This brief covers 11 crystals of space group P4/nmm that contain germanium. Their basal-plane phonon-limited resistivity at 300 K, c-axis Drude plasma energy and mean nearest-neighbour distance, as listed in the table, were calculated with PBEsol in the unnamed plane-wave code.

```
crystal  basal-plane phonon-limited resistivity at 300 K (μΩ cm)  c-axis Drude plasma energy (eV)  mean nearest-neighbour distance (Å)
ZrGeSb                                                     14.46                            2.313                                2.826
YTiGe                                                      46.52                            1.706                                2.795
NbGeSb                                                     32.47                            2.183                                2.735
NaZnGe                                                     14.02                            2.554                                2.726
TiGeSb                                                     16.13                            2.287                                2.717
TaSiGe                                                      9.35                            4.664                                2.694
ZrTiGe                                                     38.12                            3.279                                2.624
WSiGe                                                      20.11                            3.136                                2.596
VSiGe                                                      11.42                            3.775                                2.576
RuSiGe                                                     37.02                            4.022                                2.414
NiPdGe                                                     11.63                            3.223                                2.385
```

The table shows c-axis Drude plasma energy and mean nearest-neighbour distance moving in opposite directions: where the c-axis Drude plasma energy is higher, the mean nearest-neighbour distance is mostly smaller. TaSiGe and NiPdGe run against this tendency. The c-axis Drude plasma energy of TaSiGe is higher (4.664 eV against 3.223 eV), yet its mean nearest-neighbour distance is larger (2.694 Å against 2.385 Å). The comparison of ZrGeSb with NbGeSb yields a further exception. Of the two, ZrGeSb has the higher c-axis Drude plasma energy, 2.313 eV as opposed to 2.183 eV. Its mean nearest-neighbour distance, however, is larger: 2.826 Å for ZrGeSb against 2.735 Å for NbGeSb. The mean nearest-neighbour distance ranges from 2.385 Å for NiPdGe to 2.826 Å for ZrGeSb.